Calculated values of band gaps are given for 11 crystals of four elements. The calculations used PBEsol in the unnamed code. Unlike the other columns, the mean atomic mass comes from the formula alone.

| crystal | structure | mean atomic mass (u) | band gap (eV) |
|---|---|---|---|
| LaTiO2N | P2_1 | 47 | 1.2 |
| LiLa2HO3 | Immm | 48 | 1.8 |
| RbLiZnS2 | I-4m2 | 44 | 2.5 |
| SrTaNO2 | I4/mcm | 63 | 0.8 |
| La2CuSbS5 | Ima2 | 69 | 1.4 |
| Sr2TaNO3 | Immm | 60 | 0.6 |
| EuMnSbF | P4/nmm | 87 | 0.0 |
| SrTaNO2 | Ama2 | 63 | 1.1 |
| ZnCu2GeS4 | I-42m | 49 | 0.4 |
| SrLaAlO4 | I4mm | 45 | 3.0 |
| LuCrAsO | P4/nmm | 79 | 0.0 |

Of the entries, 4 contain lanthanum. Their mean band gap is 1.9 eV, compared with 0.8 eV for the others. The band gap and the mean atomic mass broadly run in opposite directions: crystals with a larger band gap generally have a lower mean atomic mass. For La2CuSbS5 and ZnCu2GeS4 the order is different: La2CuSbS5 has the larger band gap (1.4 eV versus 0.4 eV), while its mean atomic mass (69 u) is higher than that of ZnCu2GeS4 (49 u).